Crystals that contain silicon: transverse speed of sound, longitudinal speed of sound and density

For 10 crystals that contain silicon, the table gives the transverse speed of sound, longitudinal speed of sound and density, as calculated with PET-MAD-S 1.6 in UPET.

| crystal | transverse speed of sound (km/s) | longitudinal speed of sound (km/s) | density (g/cm³) |
|---|---|---|---|
| HfTaSi (Pnma) | 2.861 | 4.8 | 12.3 |
| W5Si2Ge (Ima2) | 2.905 | 5.3 | 15.0 |
| SiGe5 (P2_1) | 2.919 | 4.8 | 5.3 |
| Si6SnPb (R3m) | 2.965 | 5.3 | 4.3 |
| VWSi2 (Pmmm) | 3.125 | 5.9 | 9.0 |
| Si4GeSn (C222) | 3.456 | 6.0 | 3.7 |
| Ti6V3WSi6 (P312) | 4.304 | 7.2 | 5.7 |
| V2SiC (R-3m) | 4.520 | 7.8 | 5.2 |
| Mo2Si3Ge (P4mm) | 4.926 | 7.6 | 7.0 |
| TiVMoSi6 (P2) | 5.392 | 8.5 | 5.1 |

Mean longitudinal speed of sound: 7.3 km/s for the 4 crystals that contain vanadium, 5.6 km/s for the rest. In most cases, the crystal with the higher longitudinal speed of sound also has the higher transverse speed of sound. This does not hold for W5Si2Ge and SiGe5. The longitudinal speed of sound of W5Si2Ge, 5.3 km/s, exceeds the 4.8 km/s of SiGe5, but the transverse speed of sound of W5Si2Ge is lower: 2.905 km/s against 2.919 km/s.